We look at 12 crystals of space group C2. Their volume per atom and formation energy were calculated with SevenNet-l3i5. The code was SevenNet 0.13.0. Note on the mass column: it is taken from the formula, not from the calculations.

```
crystal	mean atomic mass (u)	volume per atom (Å³)	formation energy (eV/atom)
Si5Ge6Pb	65.3	23.34	0.086
Zr3Hf3Ti2O16	48.4	11.30	-3.309
Al8Cu2PtRu	53.3	15.48	-0.466
NaLiTaNbO6	40.0	13.48	-2.526
ZnAl2Te2Se2	76.1	28.50	-0.648
SiCO4	17.3	14.03	-1.888
NiSi	43.4	11.30	-0.325
Mg2C2S3O3	21.7	18.48	-1.062
Li6TaNbO16	23.8	11.39	-1.351
AlGaAg2As2I2	89.5	29.51	-0.223
CdAu10Sn	183.4	18.81	-0.067
Zn2SnO3	49.6	14.53	-1.223
```

Si5Ge6Pb has the highest formation energy, at 0.086 eV/atom. Zr3Hf3Ti2O16 has the lowest, at -3.309 eV/atom. Sort the crystals by mean atomic mass. The formation energy then mostly rises along the list. So a higher mean atomic mass tends to go with a higher formation energy. Compare Zr3Hf3Ti2O16 with Mg2C2S3O3. Zr3Hf3Ti2O16 has the higher mean atomic mass: 48.4 u against 21.7 u. Its formation energy is lower, though: -3.309 eV/atom against -1.062 eV/atom. 6 crystals here contain oxygen. Their mean formation energy is -1.893 eV/atom. For the others, it is -0.274 eV/atom.